Here we compare 7 crystals of two elements by their formation energy, linear thermal expansion coefficient at 300 K and Grüneisen parameter. The values are not measured but calculated, with PBEsol in Quantum ESPRESSO.

```
crystal	structure	formation energy (eV/atom)	linear thermal expansion at 300 K (×10⁻⁶/K)	Grüneisen parameter at 300 K
BaPb	Cmcm	-0.63	16.32	1.33
CuRu	P4/mmm	0.39	10.78	2.39
BeS	zinc blende	-1.12	5.76	0.80
LiPd	WC type	-0.40	14.53	1.44
Al5Mo	P6_322	-0.24	10.36	1.63
ScAl3	Cu3Au type	-0.48	12.61	1.57
Mg2Ge	antifluorite	-0.28	15.51	1.37
```

No crystal in the table exceeds CuRu in formation energy, which reaches 0.39 eV/atom there, and none falls below BeS, at −1.12 eV/atom. As a rule, though not always, the crystals whose formation energy is higher are also those whose Grüneisen parameter is larger. An exception is Mg2Ge: its formation energy is higher than that of ScAl3 (−0.28 eV/atom against −0.48 eV/atom), yet its Grüneisen parameter is smaller (1.37 against 1.57).